The data cover 7 films that contain phosphorus. Their ionisation energy, band gap and electron affinity were computed in SIESTA at the PBE level. The structures used here come from an earlier relaxation with PBEsol.

```
crystal,crystal structure,film,ionisation energy (eV),band gap (eV),electron affinity (eV)
Na3AlP2(001),Ibam,4.5 Å,2.528,0.942,1.6
Li4PC2N3(110),Amm2,6.0 Å,4.671,3.116,1.6
In2AsP(11-20),R3m,6.3 Å,4.967,0.514,4.5
InP(110),zinc blende,8.3 Å,5.095,1.389,3.7
Al5As2P3(110),–,"10 Å, As at the surface",5.334,0.806,4.5
Al2Ga3AsP4(010),Cm,5.8 Å,5.338,0.377,5.0
Al2GaIn2P5(11-20),R3m,6.0 Å,5.356,0.569,4.8
```

The largest band gap in the table belongs to Li4PC2N3(110), at 3.116 eV. The smallest belongs to Al2Ga3AsP4(010), at 0.377 eV. In most cases, the crystal with the larger band gap has the smaller electron affinity. Some pairs break this pattern. InP(110) and Na3AlP2(001) go against this tendency. InP(110) has the larger band gap of the two (1.389 eV against 0.942 eV). Yet its electron affinity is larger (3.7 eV against 1.6 eV). Split the table by whether the crystals contain aluminium. The 4 that do have a mean band gap of 0.673 eV. The others average 1.673 eV.